### Point defects in crystals that contain zinc: maximum shift of a host atom and outward shift of the neighbours

We calculate the maximum shift of a host atom and outward shift of the neighbours of 13 point defects in crystals that contain zinc with PET-OMat-S, using UPET 0.3.1, and collect the results in the table below.

```
crystal,crystal structure,defect,max. shift of a host atom (Å),mean outward shift of neighbours (Å)
MgZn2Cd3Te6,P3m1,"Te vacancy (site 6 of 6), cell of 35 atoms",1.16,-0.42
MgZnCd2O4,Pm,"Cd vacancy (site 2 of 2), cell of 31 atoms",0.58,0.24
ZnSiO3,C2/m,"Zn vacancy, cell of 29 atoms",0.27,0.11
La4Mg3Zn,Im-3m,"La vacancy, cell of 31 atoms",0.21,-0.05
Mg2ZnCdTe4,P3m1,"Cd vacancy, cell of 31 atoms",0.20,-0.14
Zn2Cd3TeS4,I-4m2,"Cd vacancy (next to 4 S), cell of 29 atoms",0.15,-0.06
ZnAlGaO4,Imma,"Zn-on-Al antisite, cell of 28 atoms",0.15,0.12
Zn2CdS3,P3m1,"Cd vacancy, cell of 23 atoms",0.14,-0.12
Na2MnZnSb2,P-4m2,"Zn vacancy, cell of 23 atoms",0.14,-0.06
ZnS,P6_3mc,"Zn vacancy (site 2 of 4), cell of 47 atoms",0.10,-0.04
Mg7ZnS8,Cmmm,"Mg vacancy (site 2 of 4), cell of 31 atoms",0.10,0.09
Zn3Se2S,P6_3mc,"S-on-Se antisite (site 1 of 2), cell of 36 atoms",0.09,-0.09
NaZnP,P4/nmm,"Zn-on-Na antisite, cell of 24 atoms",0.08,-0.03
```

Knowing the maximum shift of a host atom of a crystal here says little about its outward shift of the neighbours. The 3 crystals that contain tellurium have a mean maximum shift of a host atom of 0.50 Å, and the others one of 0.19 Å. The largest maximum shift of a host atom belongs to the Te vacancy in MgZn2Cd3Te6, with 1.16 Å. At the other end, the maximum shift of a host atom of the Zn-on-Na antisite in NaZnP is smallest, with 0.08 Å.